Listed here are minimum direct gaps for 7 crystals of three elements. The values were obtained from calculations with rSCAN in VASP. The crystal structures had been relaxed beforehand with PBE. No calculation is involved in the mean atomic mass, which is fixed by the formula.

```
crystal,structure,minimum direct gap (eV),mean atomic mass (u)
AlGaO3,R3c,4.396,29
ScBN2,R3m,2.951,21
AlGa4N5,I-4m2,2.374,38
HgSO4,Pmn2_1,2.179,49
Zn5Se2S3,R3m,1.919,58
Mg2Zn3O5,R3m,1.659,32
MgBeSe4,P2_1/c,1.577,58
```

Of the listed crystals, AlGaO3 has the largest minimum direct gap, at 4.396 eV, and MgBeSe4 the smallest, at 1.577 eV. In general, the minimum direct gap is smaller where the mean atomic mass is higher. One exception is given by HgSO4 and Mg2Zn3O5, with values of mean atomic mass of 49 u and 32 u and values of minimum direct gap of 2.179 eV and 1.659 eV. Here the crystal with the higher mean atomic mass, HgSO4, has the larger minimum direct gap.